## Calculated ionisation energy, band gap and electron affinity of films that contain antimony

We ran PBE+D3(BJ) calculations in GPAW for 11 films that contain antimony. The table shows the resulting ionisation energy, band gap and electron affinity. The structures were relaxed beforehand with PBEsol.

\begin{tabular}{lrrrrr}
\hline
crystal & crystal structure & film & ionisation energy (eV) & band gap (eV) & electron affinity (eV) \\
\hline
KMgSb(10-10) & P6\_3mc & 8.3 Å & 2.63 & 0.8 & 1.866 \\
CdSnBiSb(11-20) & R3m & 4.7 Å & 4.52 & 0.6 & 3.898 \\
Sb4Te5Se(010) & C2/m & 8.5 Å & 4.53 & 0.6 & 3.914 \\
In2SbAs(11-20) & R3m & 6.7 Å & 4.61 & 0.3 & 4.324 \\
AlGaInSb3(010) & Imm2 & 8.9 Å & 4.61 & 0.6 & 3.993 \\
AlGa2Sb3(100) & Imm2 & 8.7 Å & 4.63 & 0.6 & 3.989 \\
AlIn4Sb3As2(010) & Cm & 8.9 Å & 4.63 & 1.0 & 3.671 \\
Ga2SbAs(11-20) & R3m & 10.4 Å & 4.67 & 0.5 & 4.159 \\
Ga3SbAsP(11-20) & P3m1 & 8.1 Å & 4.76 & 0.9 & 3.840 \\
AlIn2SbAs2(11-20) & P3m1 & 8.7 Å & 4.91 & 1.0 & 3.917 \\
AlGaSbP(11-20) & P3m1 & 6.1 Å & 5.03 & 0.4 & 4.597 \\
\hline
\end{tabular}

The band gap and the electron affinity mostly run against each other: a larger band gap usually means a smaller electron affinity. AlIn2SbAs2(11-20) and KMgSb(10-10) break the trend. With 1.0 eV, the band gap of AlIn2SbAs2(11-20) is larger than the 0.8 eV of KMgSb(10-10). The electron affinity of AlIn2SbAs2(11-20) is larger, though: 3.917 eV against 1.866 eV.